**Ionisation energy, band gap and electron affinity of films that contain tellurium**

The following table gives calculated values of ionisation energy, band gap and electron affinity for 16 films that contain tellurium. All values were obtained with HSE06@PBE in GPAW 26.7.0. These calculations start from structures that had already been relaxed with PBEsol.

```
crystal            crystal structure                     film  ionisation energy (eV)  band gap (eV)  electron affinity (eV)
TeO2(010)                 P2_12_12_1                    7.4 Å                   6.645          4.415                    2.23
Mg3Te2S(11-20)                  P3m1                    4.4 Å                   6.268          3.438                    2.83
MgTe(11-20)                 wurtzite                   16.0 Å                   6.333          3.392                    2.94
Mg3TeSeS(11-20)                 P3m1                    6.4 Å                   6.127          3.146                    2.98
MgCdTe2(11-20)                  P3m1                    6.9 Å                   6.051          2.925                    3.13
ZnTe(10-10)                        –  11 Å, Te at the surface                   5.626          2.563                    3.06
MgCd2Te3(010)                   Imm2                    6.9 Å                   5.980          2.496                    3.48
ZnCd3HgTe5(010)                   Cm                    6.8 Å                   5.572          2.086                    3.49
Zn5Te4Se(100)                    I-4                   18.9 Å                   5.746          2.014                    3.73
RbAuTe(001)                     Pmma                    7.2 Å                   4.064          1.813                    2.25
NaGaTe2(101)                  I4/mcm                   13.0 Å                   5.320          1.391                    3.93
Ge4SnTe3Se2(010)                  Cm                    4.1 Å                   4.767          1.031                    3.74
Sn2TeSe(11-20)                  R-3m                    8.7 Å                   4.643          0.896                    3.75
Pb3TeSeS(11-20)                 P3m1                    6.5 Å                   4.792          0.896                    3.90
GeSn2Te2Se(11-20)               P3m1                    6.4 Å                   4.634          0.626                    4.01
SnPb3Te2Se2(100)                C2/m                   21.6 Å                   4.075          0.493                    3.58
```

Within this set, the largest electron affinity belongs to GeSn2Te2Se(11-20) (4.01 eV), while the smallest electron affinity is found for TeO2(010) (2.23 eV). Crystals with a larger electron affinity tend, on the whole, to have a smaller band gap. MgCdTe2(11-20) departs from this trend. Its electron affinity is larger than that of RbAuTe(001) (3.13 eV against 2.25 eV), yet its band gap is larger (2.925 eV against 1.813 eV). Another such case is that of NaGaTe2(101) and SnPb3Te2Se2(100). The electron affinity of NaGaTe2(101), 3.93 eV, is larger than that of SnPb3Te2Se2(100), 3.58 eV, whereas the band gap of NaGaTe2(101) (1.391 eV) is larger than that of SnPb3Te2Se2(100) (0.493 eV).